The table below lists the density of states near the Fermi level and maximum atomic spin moment of 9 films with (111) faces, all calculated with revPBE in SIESTA. Before these calculations, the crystal structures were relaxed with a different method, PBEsol.

```
crystal,crystal structure,film,DOS within 0.2 eV of the Fermi level (states/eV per atom),max. spin moment of an atom (μB)
FePd3(111),Cu3Au type,8.8 Å,0.77,3.416
Fe2Ni3Pd3(111),–,"8 Å, Pd at the surface",0.72,3.123
Fe2Ni3Pt3(111),–,"8 Å, Pt at the surface",0.72,2.995
Fe3Pt(111),Cu3Au type,4.2 Å,1.14,2.932
Fe2Co3Ni3(111),–,"8 Å, Co at the surface",0.93,2.842
Fe3Ni(111),Cu3Au type,4.1 Å,1.03,2.729
Fe9Pt5Ru6(111),–,"11 Å, Ru at the surface",1.32,2.684
Co(111),fcc,16.0 Å,0.99,1.707
K2MoCl6(111),Fm-3m,22.5 Å,0.60,1.684
```

In this table, the maximum atomic spin moment and the density of states near the Fermi level show no clear relation to each other.